Calculations with rev-vdW-DF2 in VASP 6.6.1 provided the densities of states near the Fermi level of the 14 crystals of four elements listed here. Unlike the other columns, the mean atomic mass requires no calculation beyond the formula.

| crystal | structure | DOS within 0.2 eV of the Fermi level (states/eV per atom) | mean atomic mass (u) |
|---|---|---|---|
| ZnGa2GeO6 | P-6m2 | 0.076 | 37.3 |
| VMoP2Cl2 | P-6m2 | 0.892 | 46.6 |
| ZnCu2SnO4 | P4mm | 0.303 | 46.9 |
| Cd2Si2P3I3 | Cm | 0.219 | 75.5 |
| GeBiSbS4 | R3m | 0.415 | 75.9 |
| Si3Sn2Pb2C3 | R3m | 0.328 | 77.2 |
| NbSnSe3S | P3m1 | 0.560 | 80.1 |
| Zn3SnTe2Se2 | Pm | 0.275 | 91.0 |
| CrTl2Fe3Se4 | P-4m2 | 0.704 | 94.4 |
| TaW2Se4S2 | P3m1 | 0.442 | 103.2 |
| Hf3Te2Se2S2 | C2/m | 0.171 | 112.5 |
| SnPbSbF | Amm2 | 0.423 | 116.7 |
| InGe2BiTe5 | R3m | 0.256 | 123.0 |
| PtWTe2Se2 | P2/m | 0.601 | 132.0 |

Of the crystals listed, VMoP2Cl2 has the highest density of states near the Fermi level (0.892 states/eV per atom) and ZnGa2GeO6 the lowest (0.076 states/eV per atom). For these crystals, the density of states near the Fermi level and the mean atomic mass appear unrelated. GeBiSbS4 and SnPbSbF have almost the same density of states near the Fermi level (0.415 states/eV per atom and 0.423 states/eV per atom) but clearly different mean atomic mass (75.9 u and 116.7 u). The 3 crystals that contain zinc have a mean density of states near the Fermi level of 0.218 states/eV per atom. For the others, the mean is 0.456 states/eV per atom.